The table below lists the change in volume per atom and distance to the site's neighbours of 9 bismuth-doped crystals that contain tellurium. All values were calculated with rev-vdW-DF2 in VASP 6.6.1.

```
crystal     crystal structure                                                                defect  change in volume (%)  mean distance to neighbours (Å)
WMo3Te6Se2               Pmm2                                            Bi-doped, cell of 24 atoms                  5.47                             3.08
MoTe2                P6_3/mmc    Bi-doped, −2% biaxial strain in the (0001) plane, cell of 24 atoms                  4.40                             3.04
WMoTe4                  P-6m2  Bi-doped, −1.5% biaxial strain in the (0001) plane, cell of 24 atoms                  4.29                             3.05
TaTeSe                  P-6m2                                            Bi-doped, cell of 24 atoms                  2.13                             3.07
W4TeSe4S3                P3m1                                            Bi-doped, cell of 36 atoms                  1.40                             2.90
Ge4TeSe2S                  Pm                                            Bi-doped, cell of 32 atoms                  0.14                             2.84
W2Te3Se                  P3m1                                            Bi-doped, cell of 24 atoms                  0.11                             2.87
Mo2TeS3                  P3m1                                            Bi-doped, cell of 24 atoms                 -0.09                             2.91
NbMoTe2Se2              P-6m2                                            Bi-doped, cell of 24 atoms                 -0.18                             2.92
```

Broadly, the distance to the site's neighbours follows the change in volume per atom: a larger change in volume per atom mostly goes with a larger distance to the site's neighbours. Bi-doped Ge4TeSe2S and Bi-doped NbMoTe2Se2 show an exception. The change in volume per atom is larger for Bi-doped Ge4TeSe2S (0.14 %, against -0.18 % for Bi-doped NbMoTe2Se2), yet the distance to the site's neighbours of Bi-doped Ge4TeSe2S is smaller: 2.84 Å against 2.92 Å. The same departure from the tendency also appears for Bi-doped MoTe2 and Bi-doped TaTeSe: the change in volume per atom of Bi-doped MoTe2 is larger (4.40 % versus 2.13 %), but its distance to the site's neighbours is smaller, at 3.04 Å compared with 3.07 Å.